For 9 crystals of three elements I ran SevenNet-l3i5 calculations in SevenNet. The table shows the resulting density and volume per atom. The mean atomic mass in the table is taken from the formula and is not a calculation result.

```
crystal  structure  density (g/cm³)  volume per atom (Å³)  mean atomic mass (u)
BaMoS3    P6_3/mmc              4.8                  22.9                 65.89
HfV2O6        C222              3.3                  21.1                 41.82
Al3BAs4      P-43m              3.9                  21.0                 48.93
HfSn3O8         Pm              4.8                  19.0                 55.22
RbScO2    P6_3/mmc              4.5                  15.1                 40.61
SrSO3       P2_1/m              3.7                  14.9                 33.54
TiWO5       Pmn2_1              5.4                  13.6                 44.53
SrRuO3        C2/m              5.9                  13.4                 47.34
ZnGeO3         R3c              6.2                  10.0                 37.20
```

The volume per atom ranges from 10.0 Å³ for ZnGeO3 up to 22.9 Å³ for BaMoS3. I see a tendency for a larger volume per atom to come with a lower density, with a few entries that don't follow it.

It doesn't hold for every pair. For BaMoS3 I get a volume per atom of 22.9 Å³ and a density of 4.8 g/cm³, for SrSO3 a volume per atom of 14.9 Å³ and a density of 3.7 g/cm³, so BaMoS3 has the larger volume per atom but its density is higher. The mean atomic mass explains it. For BaMoS3 it is 65.89 u, compared with 33.54 u for SrSO3, and that more than makes up for the larger volume per atom of BaMoS3.